The table lists the volume per atom, lattice parameter c and density of 7 crystals of the CdI2 type that contain rhodium, calculated with MACE-MPA-0 in MACE. The column for mean atomic mass is derived from the formula of each crystal and involves no calculation.

| crystal | mean atomic mass (u) | volume per atom (Å³) | c (Å) | density (g/cm³) |
|---|---|---|---|---|
| RhIr2 | 162.45 | 14.3 | 6.67 | 18.9 |
| Rh2Ir | 132.68 | 14.2 | 6.66 | 15.5 |
| RhTe2 | 119.37 | 25.3 | 5.47 | 7.8 |
| Pd2Rh | 105.25 | 15.0 | 6.80 | 11.6 |
| RhRu2 | 101.68 | 14.1 | 6.64 | 12.0 |
| Co2Rh | 73.59 | 12.4 | 6.25 | 9.9 |
| Ni2Rh | 73.43 | 12.3 | 6.22 | 9.9 |

At 6.80 Å, the lattice parameter c of Pd2Rh is the largest in the set. The lattice parameter c of RhTe2, 5.47 Å, is the smallest. The density mostly increases along with the lattice parameter c, with some exceptions. One exception is Pd2Rh compared with Rh2Ir. Its lattice parameter c of 6.80 Å exceeds the 6.66 Å of Rh2Ir, while its density of 11.6 g/cm³ is lower than the 15.5 g/cm³ of Rh2Ir. Despite a similar lattice parameter c of 6.67 Å for RhIr2 and 6.64 Å for RhRu2, the two differ in density: 18.9 g/cm³ against 12.0 g/cm³.